# Elastic constant C12, maximum zone-centre phonon frequency without LO shift, Debye temperature and formation energy across crystals that contain phosphorus

This covers 13 crystals that contain phosphorus. The elastic constant C12, maximum zone-centre phonon frequency without LO shift, Debye temperature and formation energy in the table were all obtained from MACE-MPA-0 calculations in MACE. These results don't settle whether all of the crystals can be made. Some are known only from calculations.

```
crystal               C12 (GPa)  max. phonon at Γ, no LO shift (cm⁻¹)  elastic Debye temperature (K)  formation energy (eV/atom)
BPO4 (I-4)               -45.28                                  1087                          701.0                      -2.484
Ca3PN (Pm-3m)             36.80                                   363                          512.7                      -1.045
ScNiP (half-Heusler)     100.45                                   291                          497.4                      -1.033
BaZn2AsP (P3m1)           31.84                                   248                          271.8                      -0.645
Ca3BiAs2P (P-6m2)         42.00                                   279                          182.7                      -0.551
AlGa2P3 (I-4m2)           39.01                                   429                          423.2                      -0.498
AlPSe4 (I-4)               3.27                                   364                          186.2                      -0.382
Ga5P4N (R3m)              58.94                                   528                          377.4                      -0.321
Mg3Si2GeP6 (P31m)         44.11                                   484                          304.7                      -0.256
Cu4SiP10 (R3m)            46.17                                   412                          391.9                      -0.098
In5P4N (R3m)              50.77                                   510                          278.7                      -0.084
GaIn2Bi2P (I-4m2)         28.23                                   258                          159.7                      -0.031
Zn3Sb2P4 (P-43m)          43.61                                   250                          154.1                       0.136
```

At the top end for formation energy is Zn3Sb2P4 with 0.136 eV/atom. At the bottom is BPO4 with -2.484 eV/atom. Crystals with a higher formation energy mostly have a lower Debye temperature, though not in every case.

A case that breaks the pattern is Cu4SiP10. Its formation energy is higher than that of Ca3BiAs2P (-0.098 eV/atom vs. -0.551 eV/atom), and still its Debye temperature is higher, 391.9 K against 182.7 K for Ca3BiAs2P. A further case is Ga5P4N versus BaZn2AsP: with -0.321 eV/atom against -0.645 eV/atom, Ga5P4N has a higher formation energy, but with 377.4 K against 271.8 K, its Debye temperature is higher.